This entry collects the density, band gap and mean nearest-neighbour distance of 10 crystals that contain silver. The values are results of r2SCAN+D3(BJ)-ATM calculations performed with the unnamed plane-wave code.

| crystal | structure | density (g/cm³) | band gap (eV) | mean nearest-neighbour distance (Å) |
|---|---|---|---|---|
| In4Ag3 | I4/mmm | 8.604 | 0.000 | 2.991 |
| Cu2Ag3 | P4/nmm | 10.131 | 0.000 | 2.660 |
| Ag2S3 | Fdd2 | 4.574 | 1.061 | 2.237 |
| TaAgO3 | R-3c | 9.289 | 2.298 | 2.075 |
| Cu2AgSn | P-6m2 | 8.386 | 0.000 | 2.529 |
| InAg3 | Cu3Au type | 10.052 | 0.000 | 2.947 |
| Ag2S | Pn-3m | 5.319 | 1.952 | 2.325 |
| Cd2AgCCl | P4/mmm | 6.934 | 1.014 | 2.425 |
| BaAg2GeSe4 | I222 | 5.802 | 0.534 | 2.546 |
| CuAg3 | Cu3Au type | 10.222 | 0.000 | 2.812 |

Of the crystals listed, 3 contain copper. Their mean band gap is 0.000 eV, compared with 0.980 eV for the others. A tendency is apparent: the band gap is mostly smaller in those crystals where the mean nearest-neighbour distance is larger. An exception is found in Ag2S and Ag2S3. The mean nearest-neighbour distance of Ag2S is larger (2.325 Å against 2.237 Å), but its band gap, at 1.952 eV, is larger than that of Ag2S3, at 1.061 eV.